## Calculated density and mean nearest-neighbour distance of crystals that contain sulfur

Table below has 12 crystals that contain sulfur. Columns: density and mean nearest-neighbour distance. All values calculated with PBE in VASP.

```
crystal            density (g/cm³)  mean nearest-neighbour distance (Å)
Zn2Cd2SeS3 (Pmm2)             4.62                                 2.44
In2Cu2Te2SeS (P1)             5.52                                 2.47
Na2OsS4 (P-62m)               4.20                                 2.51
ZrHfS3O (Pm)                  5.35                                 2.32
IrSO (Cmmm)                   9.44                                 2.13
NbAu3Se2S2 (Cmm2)             6.84                                 2.46
AlCuS2 (R3m)                  3.37                                 2.25
Y2TeS2 (I4_1md)               3.12                                 2.69
HgPbS2 (R-3m)                 8.09                                 2.86
Ga2SeS (Pmn2_1)               4.09                                 2.42
Be4TeS7 (F-43m)               2.66                                 2.13
CdHg3S4 (P3m1)                6.52                                 2.59
```

For density, IrSO is at the top with 9.44 g/cm³ and Be4TeS7 at the bottom with 2.66 g/cm³. Mean nearest-neighbour distance and density do not follow each other here in any clear way. Split the table. The 3 crystals that contain tellurium have a mean density of 3.77 g/cm³. The remaining ones have 5.84 g/cm³.